### Band gap, effective electron mass and volume per atom of crystals that contain zirconium from calculation

For 9 crystals that contain zirconium, we calculated the band gap, effective electron mass and volume per atom with PBEsol, using VASP. The results are given below.

| crystal | structure | band gap (eV) | electron mass (mₑ) | volume per atom (Å³) |
|---|---|---|---|---|
| Zr2NiPtSn2 | R3m | 0.685 | 0.84 | 19.972 |
| Zr3Sn3N8 | R3 | 1.076 | 0.28 | 15.342 |
| Zr3Ge3N8 | R3 | 2.216 | 2.22 | 12.483 |
| ZrSnPb2O6 | I4/m | 2.236 | 0.31 | 13.701 |
| Zr2TiPb3O9 | Cmmm | 2.490 | 0.53 | 13.583 |
| Zr2HfSnO8 | Pmm2 | 2.568 | 0.45 | 11.154 |
| ZrHf2SnO8 | Immm | 2.608 | 0.57 | 12.432 |
| MgZrO3 | Cmcm | 3.043 | 0.41 | 11.857 |
| Ba2Sr2ZrHf3O12 | P4mm | 3.454 | 0.47 | 14.130 |

The effective electron mass is largest for Zr3Ge3N8 (2.22 mₑ) and smallest for Zr3Sn3N8 (0.28 mₑ). In this table, the effective electron mass and the band gap vary largely independently of each other. For the 6 crystals that contain oxygen, the mean effective electron mass is 0.46 mₑ. The remaining crystals average 1.11 mₑ.